The values below are density and formation energy of 9 crystals that contain vanadium, computed with PBEsol as implemented in the unnamed code.

| crystal | structure | density (g/cm³) | formation energy (eV/atom) |
|---|---|---|---|
| LuYV2O8 | I-4 | 5.992 | -3.04 |
| V2Ga | I4/mmm | 7.060 | -0.23 |
| Ti2Ta3V2C7 | R-3m | 9.738 | -0.71 |
| V3CdN | Pm-3m | 7.449 | -0.47 |
| V3Mo5 | Im-3m | 9.150 | -0.12 |
| V2C | Fd-3m | 5.876 | -0.44 |
| HfNb2V3N6 | P3m1 | 8.632 | -1.24 |
| VW2Si6 | C2/m | 8.273 | -0.49 |
| V3Fe3Co2 | P-4m2 | 8.006 | -0.10 |

The data give no sign of a clear connection between formation energy and density. Of all entries, V3Fe3Co2 has the highest formation energy, -0.10 eV/atom, and LuYV2O8 the lowest, -3.04 eV/atom.